Distance to the site's neighbours and change in volume per atom of point defects in crystals that contain lanthanum

This entry covers 11 point defects in crystals that contain lanthanum. Their distance to the site's neighbours and change in volume per atom come from PBE calculations run in VASP.

```
crystal	crystal structure	defect	mean distance to neighbours (Å)	change in volume (%)
La2O3	P-3m1	16.7% P	3.009	17.0
LaClO	P4/nmm	Te-doped, cell of 24 atoms	3.667	5.3
LaPt2Si2	P4/nmm	25% Ge	2.514	1.7
LaNi5	P6/mmm	16.7% Ba	3.147	1.0
LaIn3	Cu3Au type	16.7% Sb	3.399	0.6
La2AlGaO6	R-3	Sr-doped, cell of 30 atoms	2.545	0.1
Ba2LaTaCu2O8	P4/mmm	N-doped, cell of 28 atoms	1.981	-0.6
LaPt5	P6/mmm	6.67% Cu	2.688	-0.8
LaLuY2O6	P3m1	Hf-doped, cell of 30 atoms	2.141	-1.1
LiLaSO	P4/nmm	12.5% Hf	2.056	-2.0
LaB12	Fm-3m	8.33% N	1.736	-2.9
```

A larger distance to the site's neighbours tends to come with a larger change in volume per atom in this table. LaIn3 with 16.7% Sb does not fit this tendency. Its distance to the site's neighbours is larger than that of La2O3 with 16.7% P (3.399 Å against 3.009 Å), yet its change in volume per atom is smaller (0.6 % against 17.0 %).